The table below contains 18 point defects in crystals that contain aluminium, together with their substitution energy and distance to the site's neighbours as calculated in GPAW with PBEsol.

| crystal | crystal structure | defect | substitution energy (eV) | mean distance to neighbours (Å) |
|---|---|---|---|---|
| ScAlIn2O6 | R3 | Ti-doped, cell of 40 atoms | 2.00 | 2.022 |
| AlGa4P5 | R3m | Si-doped, cell of 30 atoms | 2.31 | 2.403 |
| AlGa2As3 | Imm2 | Si-doped, cell of 30 atoms | 1.39 | 2.405 |
| AlGaCl6 | – | Zn-doped, sheet, cell of 32 atoms | 2.13 | 2.410 |
| Al3SbAs2 | Imm2 | Si-doped, cell of 30 atoms | 1.15 | 2.452 |
| Al4GaAs5 | R3m | Ge-doped, cell of 30 atoms | 1.81 | 2.458 |
| Al2AsP | R3m | Ge-doped, +4.5% biaxial strain in the (0001) plane, cell of 28 atoms | 1.59 | 2.533 |
| AlGa2Sb2As | Imm2 | Si-doped, cell of 30 atoms | 1.47 | 2.542 |
| Al2Ni | CdI2 type | Sn-doped, cell of 27 atoms | 0.84 | 2.568 |
| AlGaBiAs | R3m | Zn-doped, cell of 28 atoms | 0.14 | 2.577 |
| Al4As3P | Amm2 | Sb-doped, cell of 32 atoms | 0.90 | 2.594 |
| TiAl4Cu | I4/mmm | Ni-doped, cell of 24 atoms | −0.46 | 2.612 |
| LiAlS2 | P3m1 | Sn-doped, cell of 36 atoms | 2.12 | 2.614 |
| TiAlCu2 | Heusler | Nb-doped, cell of 32 atoms | 0.91 | 2.632 |
| TaAlOs2 | Heusler | Ga-doped, cell of 32 atoms | 0.84 | 2.684 |
| CaAl2 | cubic Laves | Ge-doped, cell of 24 atoms | −0.33 | 2.839 |
| Ti2Al9W | P4/mmm | Zr-doped, cell of 24 atoms | −0.35 | 2.850 |
| Li2AlGa2Ge | Cm | Pb-doped, cell of 24 atoms | 0.49 | 2.862 |

Among these crystals, the distance to the site's neighbours of Pb-doped Li2AlGa2Ge is the largest, at 2.862 Å. That of Ti-doped ScAlIn2O6 is the smallest, at 2.022 Å. The substitution energy broadly runs against the distance to the site's neighbours: where the distance to the site's neighbours is larger, the substitution energy is mostly lower.

An exception is found in Sn-doped LiAlS2 and Si-doped Al3SbAs2: although the distance to the site's neighbours of Sn-doped LiAlS2 is larger (2.614 Å against 2.452 Å), its substitution energy is higher than that of Si-doped Al3SbAs2 (2.12 eV against 1.15 eV). Similarly, Nb-doped TiAlCu2 and Zn-doped AlGaBiAs do not conform. The distance to the site's neighbours of Nb-doped TiAlCu2, 2.632 Å, is larger than the 2.577 Å of Zn-doped AlGaBiAs. Even so, the substitution energy of Nb-doped TiAlCu2 (0.91 eV) is higher than that of Zn-doped AlGaBiAs (0.14 eV). For Ni-doped TiAl4Cu and Sn-doped LiAlS2, the distance to the site's neighbours is nearly equal (2.612 Å and 2.614 Å), while the substitution energy differs markedly (−0.46 eV and 2.12 eV).

The energies listed are those of neutral defects, with the pure elements as the reservoir for exchanged atoms.